To get a feel for how such data can be read, we start from a table of 11 crystals that contain tin. Their effective electron mass and effective hole mass were calculated with LDA in GPAW 26.7.0. The structures used here were not relaxed with the same method but had been relaxed beforehand with PBEsol. The values of mean atomic mass are not outcomes of the calculations but follow from the formula of each crystal.

| crystal | structure | electron mass (mₑ) | hole mass (mₑ) | mean atomic mass (u) |
|---|---|---|---|---|
| Zn2GeSnO6 | R3 | 0.20 | 2.392 | 41.81 |
| HfSiGeSnO8 | Pm | 0.33 | 1.720 | 43.83 |
| HfSi2SnO8 | Immm | 0.35 | 1.528 | 40.11 |
| Si2GeSnO8 | Pmmm | 0.30 | 1.413 | 31.29 |
| SnSiO4 | Cmmm | 0.28 | 1.340 | 35.13 |
| GeSnO4 | Cmmm | 0.18 | 1.337 | 42.56 |
| SiGeSn2O8 | Immm | 0.23 | 1.334 | 38.84 |
| Ti4PdPt3Sn4 | P-43m | 1.39 | 0.782 | 113.16 |
| TiSnPb2O6 | R3m | 0.86 | 0.734 | 67.70 |
| Si4SnC5 | P3m1 | 0.33 | 0.607 | 29.11 |
| ZnSnO2 | Cm | 0.21 | 0.346 | 54.02 |

For these crystals, the mean atomic mass varies without any clear link to the effective electron mass. If we sort the table by effective electron mass, Ti4PdPt3Sn4 comes out on top with 1.39 mₑ, and GeSnO4 sits at the bottom with 0.18 mₑ.